## Computed density and mean nearest-neighbour distance across crystals of three elements

For 15 crystals of three elements, the density and mean nearest-neighbour distance were calculated with WC using SIESTA, and the results are collected in the following table. The mean atomic mass in the table is not a result of the calculations but follows from the formula.

```
crystal                   density (g/cm³)  mean atomic mass (u)  mean nearest-neighbour distance (Å)
Al2NiRu (Heusler)                     7.0                  53.4                               2.5390
Hg5SeS4 (Cm)                          7.6                 121.0                               2.5645
AlCuSn (Ima2)                         6.7                  69.7                               2.6483
NaAgCl2 (R3m)                         3.0                  50.4                               2.5933
B5Sb2P3 (R3m)                         4.5                  39.0                               2.0203
HfBeSi (P6_3/mmc)                     8.6                  71.9                               2.3441
KTaO3 (cubic perovskite)              7.0                  53.6                               2.1576
ScVO4 (I4_1/amd)                      3.8                  26.6                               1.7761
SrPb3O4 (Pm-3m)                       9.2                  96.7                               2.5929
RbAgI2 (P-3m1)                        5.1                 111.8                               3.1965
ZnBe3Se4 (P3m1)                       4.6                  51.0                               2.2514
HfSi5Ge6 (Cm)                         4.6                  62.9                               2.4302
ZnIn3Pt2 (R3m)                       10.7                 133.3                               2.6795
AlSb2P3 (P-6m2)                       4.0                  60.6                               2.5829
GaCuS2 (I-42d)                        4.4                  49.3                               2.2842
```

With 3.1965 Å, RbAgI2 shows the largest mean nearest-neighbour distance of the set, whereas ScVO4, at 1.7761 Å, shows the smallest mean nearest-neighbour distance. Where the mean atomic mass is higher, the mean nearest-neighbour distance is mostly larger too. HfBeSi and NaAgCl2 run against this tendency: the mean atomic mass of HfBeSi is higher (71.9 u against 50.4 u), yet its mean nearest-neighbour distance is smaller (2.3441 Å against 2.5933 Å).